For 10 crystals of space group Cmmm, the table gives the density and mean nearest-neighbour distance as calculated with PET-MAD-S 1.6 in UPET. Unlike the other columns, the mean atomic mass is taken from the formula, not from the calculations.

```
crystal	density (g/cm³)	mean nearest-neighbour distance (Å)	mean atomic mass (u)
MoTe2O9	4.7	1.900	41.26
KAl2TlF8	4.7	1.972	37.45
TiWC	10.6	2.067	81.24
Al2NiRu	7.1	2.509	53.43
Al2Cu	4.6	2.674	39.17
TaMo	13.7	2.775	138.45
NbMo	9.3	2.789	94.43
ZnCd3Te4	6.9	2.867	114.13
PbBrCl	4.9	2.943	107.52
Tl4Br3Cl	7.3	3.406	136.59
```

No crystal here exceeds Tl4Br3Cl in mean nearest-neighbour distance, and none falls below MoTe2O9. On the whole, a higher mean atomic mass goes with a larger mean nearest-neighbour distance. The tendency does not hold for TaMo and PbBrCl. Although TaMo has a higher mean atomic mass (138.45 u, compared with 107.52 u), its mean nearest-neighbour distance is smaller: 2.775 Å against 2.943 Å. Although the mean atomic mass of TaMo (138.45 u) is close to that of Tl4Br3Cl (136.59 u), their mean nearest-neighbour distances differ clearly, at 2.775 Å and 3.406 Å.